The table lists the lattice parameter b, formation energy, lattice parameter a and maximum atomic spin moment of 7 crystals of space group Imm2 that contain oxygen, all calculated with LDA in SIESTA 5.4.2.

```
crystal	b (Å)	formation energy (eV/atom)	a (Å)	max. spin moment of an atom (μB)
HfIn2Cu2SnO8	6.40	-1.833	6.07	0.078
NbFeIr2O8	6.46	-1.853	6.29	0.787
VMoSn2O8	6.56	-2.148	6.53	1.303
Hf2TiVO8	6.57	-3.521	6.57	0.847
Nb2VSnO8	6.63	-2.662	6.65	1.682
Zn2CoO3	9.49	-1.379	5.49	2.315
MnZn2O3	9.61	-1.628	5.57	4.237
```

Of the crystals in the table, MnZn2O3 had the largest maximum atomic spin moment, at 4.237 μB, and HfIn2Cu2SnO8 the smallest, at 0.078 μB. Crystals with a larger maximum atomic spin moment mostly had a larger lattice parameter b as well. VMoSn2O8 and Hf2TiVO8 went against this. With a maximum atomic spin moment of 1.303 μB, VMoSn2O8 exceeded Hf2TiVO8, at 0.847 μB, yet the lattice parameter b of VMoSn2O8 was 6.56 Å and thus smaller than the 6.57 Å of Hf2TiVO8.